## Maximum atomic spin moment and maximum gap near the Fermi level of zirconium-doped crystals from calculation

Below are 9 zirconium-doped crystals. Their maximum atomic spin moment and maximum gap near the Fermi level come from PBE calculations carried out in Quantum ESPRESSO.

```json
[
  {"crystal": "ScF3", "crystal structure": "ReO3 type", "defect": "Zr-doped, cell of 32 atoms", "max. spin moment of an atom (μB)": 0.231, "max. gap near the Fermi level (eV)": 5.877},
  {"crystal": "Al2O3", "crystal structure": "R-3c", "defect": "Zr-doped, cell of 40 atoms", "max. spin moment of an atom (μB)": 0.374, "max. gap near the Fermi level (eV)": 5.349},
  {"crystal": "LaYTa2O8", "crystal structure": "P2", "defect": "Zr-doped, cell of 24 atoms", "max. spin moment of an atom (μB)": 0.162, "max. gap near the Fermi level (eV)": 3.990},
  {"crystal": "LaYAl2O6", "crystal structure": "R32", "defect": "Zr-doped, cell of 40 atoms", "max. spin moment of an atom (μB)": 0.401, "max. gap near the Fermi level (eV)": 3.922},
  {"crystal": "LaY2ScO6", "crystal structure": "R3", "defect": "Zr-doped, cell of 30 atoms", "max. spin moment of an atom (μB)": 0.225, "max. gap near the Fermi level (eV)": 3.783},
  {"crystal": "LaTaO4", "crystal structure": "P2_1/c", "defect": "Zr-doped, cell of 24 atoms", "max. spin moment of an atom (μB)": 0.092, "max. gap near the Fermi level (eV)": 3.720},
  {"crystal": "LiTaO3", "crystal structure": "R3c", "defect": "Zr-doped, cell of 40 atoms", "max. spin moment of an atom (μB)": 0.080, "max. gap near the Fermi level (eV)": 3.679},
  {"crystal": "LaLuY2O6", "crystal structure": "P3m1", "defect": "Zr-doped, cell of 30 atoms", "max. spin moment of an atom (μB)": 0.163, "max. gap near the Fermi level (eV)": 3.567},
  {"crystal": "Li2NbBiO6", "crystal structure": "R-3", "defect": "Zr-doped, cell of 40 atoms", "max. spin moment of an atom (μB)": 0.061, "max. gap near the Fermi level (eV)": 1.155}
]
```

A larger maximum atomic spin moment tends to go with a larger maximum gap near the Fermi level in this table. The tendency does not hold for Zr-doped LaYAl2O6 and Zr-doped ScF3. Although Zr-doped LaYAl2O6 has the larger maximum atomic spin moment, 0.401 μB compared with 0.231 μB, its maximum gap near the Fermi level of 3.922 eV is smaller than the 5.877 eV of Zr-doped ScF3.